Using SIESTA 5.4.2 and PBE, we determined the density of states near the Fermi level, work function and maximum atomic spin moment of 12 films with (110) faces that contain nickel. The table summarizes these results. Prior to these calculations, the structures were relaxed with PBEsol.

```json
[
  {"crystal": "Mn2ZnNi(110)", "crystal structure": "P4/mmm", "film": "4.1 Å", "DOS within 0.2 eV of the Fermi level (states/eV per atom)": 0.67, "work function (eV)": 4.072, "max. spin moment of an atom (μB)": 3.757},
  {"crystal": "Fe2NiPt(110)", "crystal structure": "Pmmm", "film": "8.5 Å", "DOS within 0.2 eV of the Fermi level (states/eV per atom)": 0.83, "work function (eV)": 4.858, "max. spin moment of an atom (μB)": 2.931},
  {"crystal": "Mn2CoNi(110)", "crystal structure": "P4/mmm", "film": "6.1 Å", "DOS within 0.2 eV of the Fermi level (states/eV per atom)": 1.08, "work function (eV)": 4.409, "max. spin moment of an atom (μB)": 3.548},
  {"crystal": "Fe2CoNi2(110)", "crystal structure": "I4/mmm", "film": "7.0 Å", "DOS within 0.2 eV of the Fermi level (states/eV per atom)": 1.13, "work function (eV)": 4.337, "max. spin moment of an atom (μB)": 2.988},
  {"crystal": "FeNi(110)", "crystal structure": "P4/mmm", "film": "6.9 Å", "DOS within 0.2 eV of the Fermi level (states/eV per atom)": 1.17, "work function (eV)": 4.221, "max. spin moment of an atom (μB)": 2.972},
  {"crystal": "Co2NiPd(110)", "crystal structure": "Pmmm", "film": "8.3 Å", "DOS within 0.2 eV of the Fermi level (states/eV per atom)": 1.19, "work function (eV)": 4.871, "max. spin moment of an atom (μB)": 1.866},
  {"crystal": "CoNiPdPt(110)", "crystal structure": "P4mm", "film": "7.5 Å", "DOS within 0.2 eV of the Fermi level (states/eV per atom)": 1.32, "work function (eV)": 4.736, "max. spin moment of an atom (μB)": 2.068},
  {"crystal": "CoNiPd(110)", "crystal structure": "I4mm", "film": "5.5 Å", "DOS within 0.2 eV of the Fermi level (states/eV per atom)": 1.35, "work function (eV)": 4.552, "max. spin moment of an atom (μB)": 1.986},
  {"crystal": "Fe2NiRu(110)", "crystal structure": "P4/mmm", "film": "6.3 Å", "DOS within 0.2 eV of the Fermi level (states/eV per atom)": 1.56, "work function (eV)": 4.703, "max. spin moment of an atom (μB)": 2.763},
  {"crystal": "Ni6AuPd(110)", "crystal structure": "–", "film": "8 Å, Au at the surface", "DOS within 0.2 eV of the Fermi level (states/eV per atom)": 1.62, "work function (eV)": 5.110, "max. spin moment of an atom (μB)": 0.733},
  {"crystal": "NiAg(110)", "crystal structure": "CsCl type", "film": "4.2 Å", "DOS within 0.2 eV of the Fermi level (states/eV per atom)": 1.67, "work function (eV)": 4.479, "max. spin moment of an atom (μB)": 0.555},
  {"crystal": "Ni(110)", "crystal structure": "fcc", "film": "3.7 Å", "DOS within 0.2 eV of the Fermi level (states/eV per atom)": 1.80, "work function (eV)": 4.137, "max. spin moment of an atom (μB)": 0.818}
]
```

Among these crystals, the density of states near the Fermi level was highest for Ni(110), with 1.80 states/eV per atom, and lowest for Mn2ZnNi(110), with 0.67 states/eV per atom. Across the table, the density of states near the Fermi level mostly decreased where the maximum atomic spin moment increased. The tendency did not hold for Fe2NiRu(110) compared with Co2NiPd(110): with a larger maximum atomic spin moment (2.763 μB against 1.866 μB), Fe2NiRu(110) had a higher density of states near the Fermi level, 1.56 states/eV per atom against 1.19 states/eV per atom. The trend was likewise not followed by Fe2CoNi2(110) relative to Fe2NiPt(110). The maximum atomic spin moment was 2.988 μB for Fe2CoNi2(110) and 2.931 μB for Fe2NiPt(110), while the density of states near the Fermi level was 1.13 states/eV per atom for Fe2CoNi2(110) and 0.83 states/eV per atom for Fe2NiPt(110), so a larger maximum atomic spin moment was paired with a density of states near the Fermi level that was higher.